Volume per atom and density of selected crystals of the Cu3Au type

The table below lists volume per atom and density for 10 crystals of the Cu3Au type, calculated with LDA in SIESTA 5.4.2. Mean atomic mass comes from the formula alone, not from the calculations.

```
crystal,mean atomic mass (u),volume per atom (Å³),density (g/cm³)
Ni3Si,51.04,10.057,8.4
Ni3Ge,62.18,10.720,9.6
Cu3Pd,74.26,11.720,10.5
Ni3Sn,73.70,12.162,10.1
NiIr3,158.84,13.075,20.2
AgIr3,171.13,14.345,19.8
NbIr3,167.39,14.400,19.3
LiAl3,21.97,15.609,2.3
InCd3,113.01,20.886,9.0
BaSn3,123.37,28.949,7.1
```

Density ranges from 2.3 g/cm³ for LiAl3 to 20.2 g/cm³ for NiIr3. Sorting by mean atomic mass roughly sorts by density as well, with a higher mean atomic mass usually meaning a higher density. Compare BaSn3 with Ni3Ge: mean atomic mass 123.37 u against 62.18 u, so BaSn3 has the higher mean atomic mass. Its density, 7.1 g/cm³, is still lower than the 9.6 g/cm³ of Ni3Ge. Although the atoms of BaSn3 are heavier than those of Ni3Ge, they occupy more space (28.949 Å³ per atom against 10.720 Å³). Since density is mean atomic mass divided by volume per atom, the larger volume gives BaSn3 the lower density. The substitution series Ni3Si 8.4 g/cm³, Ni3Ge 9.6 g/cm³, Ni3Sn 10.1 g/cm³ shows density rising with every step down the group. The 3 crystals that contain iridium have a mean density of 19.8 g/cm³, the rest a mean of 8.1 g/cm³.